I calculated the density, minimum direct gap and volume per atom for 9 crystals that contain arsenic with r2SCAN, using VASP 6.6.1, and put the results in the table below.

```
crystal            density (g/cm³)  minimum direct gap (eV)  volume per atom (Å³)
Mg3AsN (Pm-3m)               3.634                     2.06                 14.79
AlGa3SbAs3 (Amm2)            4.986                     0.68                 24.26
GaInAsP (Pm)                 4.988                     0.71                 24.17
Al2Ga3As5 (Imm2)             4.644                     1.53                 22.80
CsAsF6 (R-3m)                3.832                     6.59                 17.43
Ag3AsO4 (R3c)                6.623                     0.52                 14.50
Ga2InSb2As (Imm2)            5.528                     0.28                 28.67
Zn3As2 (Ia-3)                5.651                     0.42                 20.33
Al6As3P2N (P3m1)             3.230                     0.63                 19.82
```

Crystals with a larger minimum direct gap mostly have a lower density, though not in every case. Al2Ga3As5 and Al6As3P2N go against it. The minimum direct gap of Al2Ga3As5 is larger than that of Al6As3P2N (1.53 eV and 0.63 eV), but the density of Al2Ga3As5 is higher: 4.644 g/cm³ compared with 3.230 g/cm³. The largest minimum direct gap here belongs to CsAsF6, at 6.59 eV. The smallest minimum direct gap belongs to Ga2InSb2As, at 0.28 eV.

One caveat: these calculations say nothing about whether every crystal here can be made, and some are purely hypothetical.